## Maximum shift of a host atom and defect formation energy of hydrogen interstitials

For 10 hydrogen interstitials, the maximum shift of a host atom and defect formation energy were calculated with PBEsol in GPAW 26.7.0 and collected in the table below.

```
crystal   crystal structure                                                                   defect  max. shift of a host atom (Å)  defect formation energy (eV)
Si3N4                 I-43d                                         H interstitial, cell of 29 atoms                          0.090                          2.85
Al3As2P               I-4m2                                         H interstitial, cell of 31 atoms                          1.020                          1.78
AlAs               wurtzite                                         H interstitial, cell of 37 atoms                          0.455                          1.62
SiGe7                  Cmm2  H interstitial, −1% biaxial strain in the (110) plane, cell of 33 atoms                          0.509                          1.51
Ge3Te2S                  Cm                                         H interstitial, cell of 25 atoms                          1.121                          0.95
Li2PdH4              I4/mmm                                         H interstitial, cell of 29 atoms                          0.491                          0.95
YAs               rock salt                                         H interstitial, cell of 33 atoms                          0.092                          0.67
SiGe2C               Pmn2_1                                         H interstitial, cell of 33 atoms                          1.530                          0.28
Ba3SrSi8                R32                                         H interstitial, cell of 25 atoms                          0.257                          0.08
RuO2               P4_2/mnm                                         H interstitial, cell of 25 atoms                          0.260                         −0.25
```

At the two ends of the range of defect formation energy stood the H interstitial in Si3N4 with 2.85 eV and the H interstitial in RuO2 with −0.25 eV. Knowing the defect formation energy of a crystal here gave no clear indication of its maximum shift of a host atom.